Comparison of layer spacing and mean nearest-neighbour distance across sheets that contain selenium

Calculations with PBEsol+D3 in GPAW gave the layer spacing and mean nearest-neighbour distance of the 7 sheets that contain selenium shown below.

```
crystal                      form  layer spacing (Å)  mean nearest-neighbour distance (Å)
Ga2TeSe                  3 layers             8.0211                                2.490
BiSbTe2Se                2 layers             9.6300                                2.957
GaInSeS    turned 180°, Se over S             8.6811                                2.488
SnSeS      turned 180°, Se over S             6.7636                                2.617
GaTlTeSe                 2 layers             8.1306                                2.632
Al2SeS                   4 layers             7.9683                                2.375
SnSe2                    2 layers             5.8515                                2.705
```

The data give no clear trend of layer spacing with mean nearest-neighbour distance. The mean nearest-neighbour distance ranges from 2.375 Å for Al2SeS to 2.957 Å for BiSbTe2Se.